## Crystals of space group C222 that contain aluminium: calculated formation energy, density, lattice parameter c and mean nearest-neighbour distance

Using GPAW at the r2SCAN level, we calculated the formation energy, density, lattice parameter c and mean nearest-neighbour distance of 12 crystals of space group C222 that contain aluminium. The results are tabulated below.

\begin{tabular}{lrrrr}
\hline
crystal & formation energy (eV/atom) & density (g/cm³) & c (Å) & mean nearest-neighbour distance (Å) \\
\hline
Al6AsP5 & -0.7327 & 2.586 & 5.51 & 2.38 \\
Al4Cu2AsPSe4 & -0.7246 & 4.186 & 5.56 & 2.40 \\
Al6SbAs4P & -0.5734 & 3.618 & 5.73 & 2.45 \\
Al8Cu3Ru & -0.2274 & 4.741 & 8.56 & 2.52 \\
Al8Cu3Ir & -0.2960 & 5.583 & 8.62 & 2.53 \\
Al8Cu3Ag & -0.0804 & 4.673 & 8.66 & 2.54 \\
Al8Cu2PtRu & -0.3762 & 5.821 & 8.54 & 2.54 \\
Al8CuAg3 & 0.0374 & 4.990 & 8.81 & 2.61 \\
Ti2Al6Mo & -0.1722 & 4.048 & 6.89 & 2.65 \\
Ti2TaAl6 & -0.1260 & 4.861 & 6.97 & 2.71 \\
Ti2NbAl6 & -0.1493 & 3.873 & 6.98 & 2.71 \\
InAlSb2 & 0.0194 & 6.296 & 8.11 & 2.87 \\
\hline
\end{tabular}

There is a broad tendency for a larger lattice parameter c to go with a higher formation energy. The tendency does not hold for Al8Cu3Ir and Ti2TaAl6. The lattice parameter c is 8.62 Å for Al8Cu3Ir and 6.97 Å for Ti2TaAl6, while the formation energy is -0.2960 eV/atom and -0.1260 eV/atom respectively, so the formation energy of Al8Cu3Ir is lower. The mean lattice parameter c is 5.60 Å among the 3 crystals that contain phosphorus and 8.02 Å among the rest. Of the crystals listed, Al8CuAg3 has the largest lattice parameter c (8.81 Å) and Al6AsP5 the smallest (5.51 Å).